The table holds calculated band gap, ionisation energy and electron affinity of 7 sheets that contain sulfur. Method: rSCAN. Program: VASP. The structures used here come from a relaxation with PBE+D3(BJ). That step came first.

```
crystal                      form  band gap (eV)  ionisation energy (eV)  electron affinity (eV)
GaS                  single layer          2.864                   6.625                     3.8
ZrS2        turned 180°, S over S          1.248                   6.753                     5.5
GaInSeS              single layer          1.766                   6.171                     4.4
MoS2       turned 180°, S over Mo          1.325                   5.668                     4.3
Sn2Se3S              single layer          1.038                   6.332                     5.3
Zr2Hf3S10            single layer          1.438                   6.740                     5.3
ZrSnS4               single layer          0.583                   6.917                     6.3
```

- Where the band gap is larger, the electron affinity is mostly smaller.
- ZrS2 and Sn2Se3S break the trend. The band gap is larger for ZrS2 (1.248 eV) than for Sn2Se3S (1.038 eV). The electron affinity is larger for ZrS2 (5.5 eV) than for Sn2Se3S (5.3 eV).
- GaS has the largest band gap in the table, 2.864 eV. The smallest band gap belongs to ZrSnS4, with 0.583 eV.
- Split the table by whether the crystals contain zirconium. The 3 that do have a mean band gap of 1.090 eV. The others have a mean of 1.748 eV.